## Results for crystals of space group P4/nmm: electron mean free path at 300 K and Poisson's ratio

The table below lists the electron mean free path at 300 K and Poisson's ratio of 8 crystals of space group P4/nmm. All values were calculated with PBEsol in the unnamed code.

```json
[
  {"crystal": "TiTa2N", "electron mean free path at 300 K (nm)": 4.5, "Poisson's ratio": 0.35},
  {"crystal": "ScHfAl", "electron mean free path at 300 K (nm)": 3.3, "Poisson's ratio": 0.37},
  {"crystal": "WSiGe", "electron mean free path at 300 K (nm)": 26.8, "Poisson's ratio": 0.18},
  {"crystal": "ZrTiC2", "electron mean free path at 300 K (nm)": 16.9, "Poisson's ratio": 0.21},
  {"crystal": "HfTiC2", "electron mean free path at 300 K (nm)": 17.6, "Poisson's ratio": 0.21},
  {"crystal": "HfTiN2", "electron mean free path at 300 K (nm)": 3.4, "Poisson's ratio": 0.24},
  {"crystal": "RuSiGe", "electron mean free path at 300 K (nm)": 9.5, "Poisson's ratio": 0.28},
  {"crystal": "TaSiP", "electron mean free path at 300 K (nm)": 8.6, "Poisson's ratio": 0.25}
]
```

Crystals with a longer electron mean free path at 300 K tend to have a lower Poisson's ratio. The tendency does not hold for RuSiGe compared with HfTiN2. With 9.5 nm its electron mean free path at 300 K is longer than the 3.4 nm of HfTiN2, while its Poisson's ratio of 0.28 is higher than 0.24.